For 15 crystals of space group P4/mmm, the density of states near the Fermi level and Fermi velocity listed here come from calculations with LDA, carried out in GPAW. These calculations started from structures already relaxed with PBE. The mean atomic mass shown alongside follows from the formula alone and is not a calculated result.

| crystal | mean atomic mass (u) | DOS within 0.2 eV of the Fermi level (states/eV per atom) | mean Fermi velocity (×10⁵ m/s) |
|---|---|---|---|
| InCuAu2 | 143.08 | 0.30 | 11.4 |
| Al2CuAg | 56.34 | 0.35 | 9.3 |
| Al2NiCu | 44.05 | 0.24 | 9.1 |
| GaAgTeSe | 96.04 | 0.44 | 8.0 |
| Zn2GaNi | 64.79 | 0.35 | 7.9 |
| Zn2PdPt | 108.06 | 0.32 | 7.8 |
| CdSnSeS | 85.54 | 0.19 | 7.3 |
| ZrTiN2 | 41.78 | 0.42 | 7.2 |
| GaTlBi2 | 173.02 | 0.48 | 6.9 |
| TiZnGa2 | 63.17 | 0.31 | 6.3 |
| AlCuPt2 | 120.17 | 0.19 | 5.9 |
| Zn2NiPd | 73.97 | 0.42 | 5.7 |
| MgHgS2 | 72.25 | 0.23 | 5.6 |
| La2AlCu | 92.09 | 0.88 | 3.2 |
| Al2CoRh | 53.95 | 0.44 | 3.1 |

The Fermi velocity and the density of states near the Fermi level show no clear connection in this table.